The table lists the maximum shift of a host atom and outward shift of the neighbours of 8 point defects in crystals that contain molybdenum. All values were calculated with PET-OMat-S in UPET 0.3.1.

```
crystal    crystal structure                                                            defect  max. shift of a host atom (Å)  mean outward shift of neighbours (Å)
W3Mo2                 I4/mmm                  Mo-on-W antisite (next to 8 W), cell of 25 atoms                           0.00                                -0.003
VMo3N4                 P-3m1                        N vacancy (next to 6 Mo), cell of 31 atoms                           0.05                                -0.013
W2MoSi6                 Fmmm  Mo-on-Si antisite (next to 1 Mo, 5 Si and 4 W), cell of 27 atoms                           0.05                                 0.019
MoS2                       –                         Mo-on-S antisite, sheet, cell of 36 atoms                           0.08                                 0.052
AlMo3                  Pm-3n                               Al-on-Mo antisite, cell of 32 atoms                           0.03                                 0.008
CrW2MoN4               P-3m1                                       W vacancy, cell of 31 atoms                           0.23                                 0.025
Mg2TaMoO6                 R3                               Mg-on-Ta antisite, cell of 40 atoms                           0.20                                 0.131
MoSBr                  F-43m                                      Br vacancy, cell of 23 atoms                           0.10                                 0.083
```

The W vacancy in CrW2MoN4 has the largest maximum shift of a host atom in the table, 0.23 Å. The Mo-on-W antisite in W3Mo2 has the smallest maximum shift of a host atom, 0.00 Å. As a rule, the maximum shift of a host atom is larger where the outward shift of the neighbours is larger. The rule is not strict. Not every pair fits. For the Br vacancy in MoSBr the outward shift of the neighbours is 0.083 Å and the maximum shift of a host atom is 0.10 Å. For the W vacancy in CrW2MoN4 they are 0.025 Å and 0.23 Å. The maximum shift of a host atom of the Br vacancy in MoSBr is smaller, although its outward shift of the neighbours is larger.